Densities of states near the Fermi level for a set of crystals of space group R-3m that contain nitrogen

Listed below are the densities of states near the Fermi level of 10 crystals of space group R-3m that contain nitrogen, as calculated with revPBE in Quantum ESPRESSO. All structures were first relaxed with PBEsol, and these relaxed structures were used here. Unlike the other columns, the mean atomic mass was not calculated but taken from the formula.

```
crystal   DOS within 0.2 eV of the Fermi level (states/eV per atom)  mean atomic mass (u)
Hf3W2N5                                                       0.401                 97.32
Ta5CN4                                                        0.373                 97.28
HfTa3N4                                                       0.358                 97.17
Hf3Ti2N5                                                      0.383                 70.12
Zr3Hf2N5                                                      0.341                 70.07
TaCrN2                                                        0.499                 65.24
HfNb3N4                                                       0.397                 64.15
NbCrN2                                                        0.502                 43.23
Fe2NF                                                         0.644                 36.17
Mn2NF                                                         0.726                 35.72
```

The highest density of states near the Fermi level in the table belongs to Mn2NF, at 0.726 states/eV per atom, and the lowest to Zr3Hf2N5, at 0.341 states/eV per atom. A higher density of states near the Fermi level usually comes with a lower mean atomic mass in this table, with some exceptions. Not every pair follows this. Hf3W2N5 has a higher density of states near the Fermi level than Zr3Hf2N5, 0.401 states/eV per atom against 0.341 states/eV per atom, yet its mean atomic mass is higher: 97.32 u against 70.07 u.